Comparing band gap and effective electron mass in crystals of two elements

The table below collects the band gap and effective electron mass for 8 crystals of two elements, computed with PBEsol in FLEUR. These calculations start from structures relaxed earlier with another method, namely HSE06. The mean atomic mass column isn't a calculated result, since it simply follows from the formula.

| crystal | band gap (eV) | mean atomic mass (u) | electron mass (mₑ) |
|---|---|---|---|
| CdSe (zinc blende) | 0.42 | 95.7 | 0.043 |
| ZnO (rock salt) | 0.86 | 40.7 | 0.182 |
| ZnS (zinc blende) | 1.93 | 48.7 | 0.161 |
| TiO2 (I4_1/amd) | 2.15 | 26.6 | 0.568 |
| BaO (NiAs type) | 2.44 | 76.7 | 0.546 |
| BeSe (zinc blende) | 2.48 | 44.0 | 0.342 |
| CaO (rock salt) | 3.55 | 28.0 | 0.557 |
| HfO2 (P4_2/nmc) | 4.56 | 70.2 | 0.869 |

Most of the time, the crystal with the larger band gap is also the one with the larger effective electron mass. Not every pair fits. With 2.48 eV, BeSe has a larger band gap than TiO2 (2.15 eV), and still its effective electron mass of 0.342 mₑ is smaller than that of TiO2, 0.568 mₑ. Of all the crystals here, HfO2 gives the largest band gap, 4.56 eV, and CdSe the smallest band gap, 0.42 eV.